Here are 7 silicon vacancies with their maximum gap near the Fermi level and maximum atomic spin moment. These values come from PBEsol calculations run in SIESTA 5.4.2. The crystal structures were relaxed beforehand with PBE, not with the method used for these values.

```
crystal	crystal structure	defect	max. gap near the Fermi level (eV)	max. spin moment of an atom (μB)
SiC	wurtzite	Si vacancy, cell of 47 atoms	1.43	0.3
Si3Ge3N8	Pm	Si vacancy (site 2 of 3), cell of 27 atoms	2.23	0.8
SiGeN2O	Cm	Si vacancy, cell of 29 atoms	2.23	0.9
Si2GeO6	C2	Si vacancy, cell of 35 atoms	2.86	1.0
Si5GeN8	I-4	Si vacancy (site 1 of 2), cell of 27 atoms	2.90	0.7
Si3N4	I-43d	Si vacancy, cell of 27 atoms	3.17	0.6
ZrHfSi2O8	I-4m2	Si vacancy (site 1 of 2), cell of 35 atoms	3.61	0.8
```

If you sort by maximum gap near the Fermi level, the Si vacancy in ZrHfSi2O8 comes out on top with 3.61 eV and the Si vacancy in SiC at the bottom with 1.43 eV. Sorting by maximum gap near the Fermi level doesn't put the maximum atomic spin moment values in any recognisable order for this table. Although the Si vacancy in Si2GeO6 and the Si vacancy in Si5GeN8 nearly match in maximum gap near the Fermi level (2.86 eV, 2.90 eV), their maximum atomic spin moment values of 1.0 μB and 0.7 μB are clearly apart.